# The maximum atomic spin moment and maximum gap near the Fermi level of point defects in crystals that contain oxygen

Here the calculated maximum atomic spin moment and maximum gap near the Fermi level are shown for 10 point defects in crystals that contain oxygen. The values come from HSE06@PBE calculations carried out in GPAW 26.7.0. The calculations start from structures that were relaxed earlier with r2SCAN.

| crystal | crystal structure | defect | max. spin moment of an atom (μB) | max. gap near the Fermi level (eV) |
|---|---|---|---|---|
| Zr3SiO8 | P-43m | Zr vacancy, cell of 47 atoms | 0.41 | 3.5 |
| RbNa2BO3 | Pmmn | Si-doped, cell of 28 atoms | 0.18 | 2.0 |
| Al2GaInO6 | R3 | Mo-doped, cell of 40 atoms | 2.35 | 2.8 |
| BaO2 | I4/mmm | Y-doped, cell of 24 atoms | 0.33 | 3.0 |
| PbO | – | 25% Al, sheet | 0.15 | 2.6 |
| NaNO3 | R-3c | Hg-doped, cell of 40 atoms | 0.33 | 2.6 |
| KClO3 | P2_1/m | Se-doped, cell of 40 atoms | 0.15 | 4.9 |
| NbSbO4 | Pna2_1 | 12.5% Sn | 0.26 | 1.8 |
| Mg2ZnO3 | P-3m1 | Ag-doped, cell of 24 atoms | 0.44 | 1.6 |
| NaNO2 | Imm2 | 25% C | 0.18 | 2.6 |

Knowing the maximum atomic spin moment of a crystal in this set says little about its maximum gap near the Fermi level.